Below you'll find 12 crystals that contain hafnium with their band gaps. These are calculated values. The method was HSE06, run in VASP. The crystal structures had been relaxed beforehand with r2SCAN+D3(BJ), a different method from the one used here. The mean atomic mass column comes straight from the formula, not from any calculation.

```
crystal,structure,band gap (eV),mean atomic mass (u)
HfSn3S8,P-3m1,1.582,65.92
Hf4TiSnS12,P-1,1.155,70.29
HfSnS4,P2/m,0.847,70.91
HfSnS4,P3m1,2.009,70.91
Zr2HfSe3S3,P3m1,1.317,77.11
HfPtS4,P2/m,1.469,83.64
HfPtS4,P3m1,1.446,83.64
HfSnTe2S2,P2/m,0.000,102.75
Hf2TeSeS2,P2/m,0.000,104.61
Hf2TeSeS2,Cm,0.317,104.61
HfWSe4,Cm,0.000,113.04
HfPt3Te4Se4,P3m1,0.173,132.50
```

Hf4TiSnS12 and HfSnS4 (P3m1) have nearly the same mean atomic mass, 70.29 u and 70.91 u. Their band gap differs clearly, 1.155 eV against 2.009 eV. Crystals with a higher mean atomic mass mostly have a smaller band gap. It is a tendency, not a strict rule. Against this, HfPtS4 (P2/m) has a higher mean atomic mass than Hf4TiSnS12 (83.64 u against 70.29 u). Its band gap, 1.469 eV, is larger than that of Hf4TiSnS12, 1.155 eV. Averaged over the 4 crystals that contain tellurium, the band gap is 0.122 eV. For the rest it is 1.228 eV.